## Computed volume per atom and minimum direct gap of crystals that contain bromine

We calculated the volume per atom and minimum direct gap of 9 crystals that contain bromine with LAK in VASP 6.6.1, and the table collects the results.

| crystal | structure | volume per atom (Å³) | minimum direct gap (eV) |
|---|---|---|---|
| BaBr2 | fluorite | 39.185 | 5.1 |
| CsCdBr3 | P6_3/mmc | 35.505 | 3.6 |
| Rb2SnBr6 | Fm-3m | 34.085 | 1.8 |
| KBr | CsCl type | 31.116 | 5.2 |
| CaBr2 | fluorite | 30.714 | 4.4 |
| Na2IBr | P4/mmm | 30.442 | 4.7 |
| CdBr2 | fluorite | 29.134 | 1.9 |
| MgBrF | P6_3/mmc | 22.852 | 4.6 |
| KBrO3 | R3m | 16.636 | 4.1 |

The volume per atom and the minimum direct gap vary here without a clear connection. KBr has the largest minimum direct gap in the table, 5.2 eV, and Rb2SnBr6 the smallest, 1.8 eV.